## Crystals of space group Pnma that contain oxygen: minimum direct gaps

For this exercise I calculated the minimum direct gaps of 6 crystals of space group Pnma that contain oxygen with LDA, running GPAW 26.7.0, and collected the results in the table below. I took crystal structures that had already been relaxed with rev-vdW-DF2. Only the mean atomic mass is not a calculated result here. The formula determines it.

```json
[
  {"crystal": "PbHClO", "minimum direct gap (eV)": 3.21, "mean atomic mass (u)": 64.9},
  {"crystal": "GeSnO2", "minimum direct gap (eV)": 2.25, "mean atomic mass (u)": 55.8},
  {"crystal": "GePbO2", "minimum direct gap (eV)": 2.04, "mean atomic mass (u)": 78.0},
  {"crystal": "CdGeO2", "minimum direct gap (eV)": 1.95, "mean atomic mass (u)": 54.3},
  {"crystal": "MgGeO2", "minimum direct gap (eV)": 1.26, "mean atomic mass (u)": 32.2},
  {"crystal": "ZnGeO2", "minimum direct gap (eV)": 1.12, "mean atomic mass (u)": 42.5}
]
```

The minimum direct gap ranges from 1.12 eV for ZnGeO2 up to 3.21 eV for PbHClO. Crystals with a higher mean atomic mass mostly have a larger minimum direct gap as well. Not every pair fits. The minimum direct gap of GePbO2 is smaller than that of PbHClO (2.04 eV against 3.21 eV), although the mean atomic mass of GePbO2 is higher (78.0 u against 64.9 u).